## Crystals that contain aluminium: minimum direct gaps

Using LDA in PySCF, minimum direct gaps were calculated for 11 crystals that contain aluminium, and the table gives the results. The crystal structures were relaxed beforehand with another method, PBEsol. Unlike the other columns, the mean atomic mass comes from the formula, not from the calculations.

```
crystal            minimum direct gap (eV)  mean atomic mass (u)
AlGa2Sb3 (P6_3mc)                      0.1                 88.62
GaAlAs2 (P3m1)                         0.6                 61.64
AlIn4P5 (R3m)                          0.7                 64.11
AlGa3AsP3 (P3m1)                       0.9                 50.50
AlGa2P3 (P3m1)                         1.7                 43.23
GaAl3N4 (Pm-3m)                        1.8                 25.84
Al2AsP (P3m1)                          1.8                 39.96
Sr2AlSbO6 (Fm-3m)                      1.9                 42.00
AlB3N4 (P-43m)                         3.5                 14.43
ScAl3O6 (P-3m1)                        4.2                 22.19
Al5BN6 (R3)                            4.6                 19.15
```

- As a rule, a larger minimum direct gap goes with a lower mean atomic mass in this table.
- Compare Sr2AlSbO6 with GaAl3N4: Sr2AlSbO6 has the larger minimum direct gap, 1.9 eV against 1.8 eV, and still its mean atomic mass (42.00 u) is higher than that of GaAl3N4 (25.84 u).
- On average, the minimum direct gap is 3.3 eV for the 3 crystals that contain nitrogen and 1.5 eV for the others.